The table below lists the formation energy and volume per atom of 15 crystals that contain arsenic, calculated with PBEsol in the unnamed code.

| crystal | structure | formation energy (eV/atom) | volume per atom (Å³) |
|---|---|---|---|
| BSbAsP | R3m | 0.25 | 20.344 |
| GaBiSbAs | R3m | 0.07 | 24.638 |
| Ga2In4Sb5As | P3m1 | -0.08 | 31.483 |
| BeSnAs2 | R3m | -0.09 | 22.043 |
| In7As6P | R3 | -0.20 | 27.778 |
| GaIn2AsP2 | Imm2 | -0.25 | 24.390 |
| AlInAs2 | P-4m2 | -0.31 | 25.320 |
| Ga6As5P | P3m1 | -0.31 | 22.196 |
| AlGa3SbAsP2 | Amm2 | -0.31 | 22.710 |
| YCo2Au2As2 | Pm | -0.35 | 16.352 |
| AlGa4As3P2 | I-4m2 | -0.37 | 21.642 |
| Ba2PbAs2 | Cmc2_1 | -0.86 | 32.770 |
| Cs2AuAsCl6 | P4/mmm | -1.16 | 27.622 |
| Cs2AsPH4O8 | Pm | -1.68 | 15.057 |
| Sr2Ca2As2O | Imm2 | -1.68 | 24.501 |

The 4 crystals that contain antimony have a mean formation energy of -0.02 eV/atom, the others one of -0.66 eV/atom. The volume per atom does not follow the formation energy in any clear way in this set.